Below are the mean nearest-neighbour distance and formation energy of 11 crystals that contain hafnium. Every value was computed with SevenNet-0 using SevenNet.

| crystal | mean nearest-neighbour distance (Å) | formation energy (eV/atom) |
|---|---|---|
| HfNi (Cmcm) | 2.639 | −0.5271 |
| Zr3HfAlInN2 (P3m1) | 2.458 | −1.1008 |
| HfSi4Ge5 (I-4m2) | 2.436 | 0.1270 |
| Zr4HfC2N3 (R-3m) | 2.303 | −1.4439 |
| BaZrHfPbO6 (P4mm) | 2.217 | −2.9204 |
| HfMoCN (R3m) | 2.197 | −0.8264 |
| HfTiTaNbN4 (P2) | 2.160 | −1.4005 |
| Y2HfO5 (Cmcm) | 2.125 | −3.5911 |
| ZrHfSn2O8 (P2_1) | 2.094 | −2.5484 |
| ZrHfTi2O8 (Pmmm) | 2.016 | −3.2070 |
| Hf2TiGeO8 (P2/m) | 1.976 | −2.9275 |

The formation energy and the mean nearest-neighbour distance go roughly together in this table, in that a higher formation energy usually comes with a larger mean nearest-neighbour distance. This does not hold for HfMoCN and Zr4HfC2N3. The formation energy of HfMoCN is higher (−0.8264 eV/atom against −1.4439 eV/atom), but its mean nearest-neighbour distance of 2.197 Å is smaller than the 2.303 Å of Zr4HfC2N3. The 5 crystals that contain oxygen have a mean formation energy of −3.0389 eV/atom, compared with −0.8619 eV/atom for the rest.